### Point defects in crystals that contain ruthenium and their defect formation energy and density of states near the Fermi level

For this table we took 12 point defects in crystals that contain ruthenium and ran r2SCAN calculations in VASP to get their defect formation energy and density of states near the Fermi level.

\begin{tabular}{lrrrr}
\hline
crystal & crystal structure & defect & defect formation energy (eV) & DOS within 0.4 eV of the Fermi level (states/eV per atom) \\
\hline
LaRu4P12 & Im-3 & Ru-on-P antisite, cell of 34 atoms & 3.1 & 0.264 \\
ThRu2B2 & Fddd & Th vacancy, cell of 29 atoms & 4.2 & 0.344 \\
Al8Cu3Ru & C222 & Al vacancy (next to 11 Al and 4 Cu), cell of 35 atoms & 1.0 & 0.358 \\
ZrRuP & P-62m & P-on-Ru antisite, cell of 27 atoms & 1.3 & 0.443 \\
RuWN & P4/nmm & Ru vacancy, cell of 23 atoms & 1.6 & 0.644 \\
Ru5Si3 & Pbam & Ru vacancy (next to 8 Ru and 6 Si), cell of 31 atoms & 1.3 & 0.646 \\
Nb3Ru & P4/mmm & Ru vacancy, cell of 31 atoms & 3.6 & 0.673 \\
Ta4Ru3W & I4/mmm & Ru vacancy (14-fold site), cell of 31 atoms & 1.9 & 0.697 \\
YRu3B2 & P6/mmm & Y vacancy, cell of 35 atoms & 4.3 & 0.786 \\
PtRu2 & Immm & Pt-on-Ru antisite, cell of 27 atoms & -0.1 & 0.860 \\
Ru3Mo & P6\_3/mmc & Ru vacancy, cell of 23 atoms & 2.6 & 0.955 \\
V15Ru & Pm-3m & V vacancy (site 2 of 4), cell of 31 atoms & 2.2 & 1.340 \\
\hline
\end{tabular}

Here defect formation energy did not follow density of states near the Fermi level in either direction in any clear way. Of all the crystals, the V vacancy in V15Ru had the highest density of states near the Fermi level, 1.340 states/eV per atom, and the Ru-on-P antisite in LaRu4P12 had the lowest density of states near the Fermi level, 0.264 states/eV per atom. Each defect was neutral, and its energy counted atoms as exchanged with the pure elements.